**Crystals of two elements: calculated volume per atom and density**

Gathered in the table are 7 crystals of two elements, together with their volume per atom and density as calculated with VASP using r2SCAN50. The mean atomic mass requires no calculation, since it is fixed by the formula of each crystal.

```
crystal    structure  volume per atom (Å³)  mean atomic mass (u)  density (g/cm³)
CuO        CsCl type                  8.54                 39.77              7.7
MgO          WC type                  9.23                 20.15              3.6
AlO        CsCl type                  9.74                 21.49              3.7
CuO      zinc blende                 10.80                 39.77              6.1
MgSe     zinc blende                 25.60                 51.64              3.3
PbTe       rock salt                 33.73                167.40              8.2
CdTe     zinc blende                 34.24                120.00              5.8
```

- Taken together, the entries show the volume per atom growing with the mean atomic mass in most cases, so that a higher mean atomic mass mostly goes with a larger volume per atom.
- A counterexample is provided by CuO (CsCl type), whose mean atomic mass is higher than that of AlO (39.77 u against 21.49 u) while its volume per atom is smaller (8.54 Å³ against 9.74 Å³).
- Those 4 crystals in the table that contain oxygen show a mean volume per atom of 9.58 Å³, the rest one of 31.19 Å³.
- The largest volume per atom in the set belongs to CdTe (34.24 Å³), and the smallest to CuO (CsCl type) (8.54 Å³).